Values of change in volume per atom and substitution energy in antimony-doped crystals

The table covers 14 antimony-doped crystals. Their change in volume per atom and substitution energy were obtained from calculations with PET-OMAD-S in UPET.

| crystal | crystal structure | defect | change in volume (%) | substitution energy (eV) |
|---|---|---|---|---|
| HgCdTe2 | P-4m2 | Sb-doped, cell of 32 atoms | -0.3 | 0.96 |
| YAl2Ge2 | P-3m1 | Sb-doped, cell of 30 atoms | 2.0 | 0.66 |
| Si5Ge6Sn | Pmm2 | Sb-doped, cell of 24 atoms | 2.2 | 0.66 |
| CaAu2Ge2 | I4/mmm | Sb-doped, cell of 25 atoms | 2.4 | 0.22 |
| Sn4As3P | Pm-3m | Sb-doped, cell of 32 atoms | 0.2 | 0.29 |
| SiGe | Pmm2 | Sb-doped, cell of 24 atoms | 2.3 | 0.82 |
| CsBi2 | cubic Laves | Sb-doped, cell of 24 atoms | -0.7 | 0.07 |
| Si5Sn3 | P1 | Sb-doped, cell of 32 atoms | 2.2 | 0.26 |
| SiSn | Pmma | Sb-doped, cell of 32 atoms | 0.2 | 0.30 |
| SnPbTeSe | R3m | Sb-doped, cell of 28 atoms | -0.6 | 0.84 |
| Si4GeSn3 | P-43m | Sb-doped, cell of 32 atoms | 1.7 | 0.53 |
| PdSi | Pnma | Sb-doped, cell of 32 atoms | 2.3 | 0.98 |
| SiGe2 | P3m1 | Sb-doped, cell of 36 atoms | 2.0 | 0.75 |
| MgCu4Sn | F-43m | Sb-doped, cell of 24 atoms | 0.5 | 0.31 |

The highest substitution energy belongs to Sb-doped PdSi and the lowest substitution energy to Sb-doped CsBi2. The change in volume per atom does not follow the substitution energy in any clear way.